This section reports calculated surface energy, band gap and electron affinity for 13 films with (100) faces. All values come from PBEsol calculations carried out in VASP 6.6.1.

| crystal | crystal structure | film | surface energy (J/m²) | band gap (eV) | electron affinity (eV) |
|---|---|---|---|---|---|
| CsRbO2(100) | Imm2 | 10.5 Å | 0.4 | 0.998 | 1.031 |
| SrHf2PbO6(100) | I-42m | 5.7 Å | 1.1 | 3.733 | 1.353 |
| ZrTiO4(100) | Pmn2_1 | 5.8 Å | 0.4 | 4.090 | 3.456 |
| BaSeS3(100) | P2_1/m | 5.4 Å | 0.3 | 1.507 | 3.591 |
| Cd4HgTe5(100) | I-4 | 5.1 Å | 0.4 | 1.601 | 3.708 |
| Cd5Se2S3(100) | I-4m2 | 4.2 Å | 0.3 | 1.891 | 3.859 |
| Cd3Te2Se(100) | I-4m2 | 6.8 Å | 0.3 | 1.342 | 3.946 |
| Ga4InAs5(100) | I-4 | 18.2 Å | 0.9 | 0.795 | 4.141 |
| AlGa2As3(100) | Imm2 | 8.1 Å | 0.7 | 0.966 | 4.150 |
| In5As4P(100) | I-4 | 4.8 Å | 0.9 | 0.321 | 4.341 |
| MnSeO3(100) | Pnma | 9.0 Å | 0.5 | 0.685 | 4.511 |
| GaAlP2(100) | Pmn2_1 | 5.8 Å | 0.9 | 1.100 | 4.606 |
| CdHgS2(100) | Pna2_1 | 14.3 Å | 0.3 | 0.796 | 4.900 |

Taken as a whole, the table suggests that a smaller band gap usually accompanies a larger electron affinity. One departure from the trend involves Cd5Se2S3(100) and CsRbO2(100). The electron affinity is 3.859 eV for Cd5Se2S3(100) and 1.031 eV for CsRbO2(100), whereas the band gap is 1.891 eV and 0.998 eV respectively, so the band gap of Cd5Se2S3(100) is larger despite its larger electron affinity. In terms of electron affinity, CdHgS2(100) (4.900 eV) and CsRbO2(100) (1.031 eV) mark the two ends of the range. A mean electron affinity of 2.588 eV is found for the 4 crystals that contain oxygen, and one of 4.138 eV for those that do not.